**Mean nearest-neighbour distance, energy above the bulk and band gap of sheets that contain scandium**

The following table contains calculated mean nearest-neighbour distance, energy above the bulk and band gap for 6 sheets that contain scandium. The calculations used rev-vdW-DF2 as implemented in Quantum ESPRESSO.

| crystal | mean nearest-neighbour distance (Å) | energy above the bulk (J/m²) | band gap (eV) |
|---|---|---|---|
| ScGeSbTe4 | 2.9292 | 0.333 | 0.452 |
| Sc2Te2Se | 2.8279 | 0.348 | 0.273 |
| ScGe2SbSe5 | 2.7532 | 0.380 | 0.803 |
| ScSbSe3 | 2.7306 | 0.368 | 1.185 |
| Sc2Ge2Se5 | 2.7171 | 0.283 | 0.979 |
| ScAlSe3 | 2.4626 | 0.368 | 1.014 |

- The table shows a tendency for the band gap and the mean nearest-neighbour distance to vary in opposite directions.
- ScGeSbTe4 departs from this tendency: its band gap is larger than that of Sc2Te2Se (0.452 eV against 0.273 eV), yet its mean nearest-neighbour distance is larger (2.9292 Å against 2.8279 Å).
- The largest and smallest values of the band gap are those of ScSbSe3 (1.185 eV) and Sc2Te2Se (0.273 eV).